The table lists the volume per atom and minimum optical phonon frequency of 8 crystals of space group Amm2, calculated with MACE-MPA-0 in MACE.

<table>
<tr><th>crystal</th><th>volume per atom (Å³)</th><th>min. optical phonon at Γ (cm⁻¹)</th></tr>
<tr><td>ZnCdSi4O10</td><td>10.42</td><td>75.7</td></tr>
<tr><td>TaNiH</td><td>10.25</td><td>-197.2</td></tr>
<tr><td>ZrVW2N2</td><td>12.89</td><td>-75.9</td></tr>
<tr><td>Ba2NbBiO6</td><td>17.29</td><td>20.3</td></tr>
<tr><td>NbPb2SbO6</td><td>19.84</td><td>-43.7</td></tr>
<tr><td>ZrTiFe2H2</td><td>10.39</td><td>102.3</td></tr>
<tr><td>TaNbMo2P4</td><td>14.82</td><td>100.6</td></tr>
<tr><td>NiCu4AgSn2</td><td>15.02</td><td>61.4</td></tr>
</table>

- The largest volume per atom in the table belongs to NbPb2SbO6 (19.84 Å³), the smallest to TaNiH (10.25 Å³).
- In this table, volume per atom and minimum optical phonon frequency show no clear relation.
- For the 3 crystals that contain niobium, the mean volume per atom is 17.32 Å³, against 11.79 Å³ for the others.

Negative entries in the phonon table denote imaginary frequencies. An imaginary frequency shows that the structure is not stable in this form.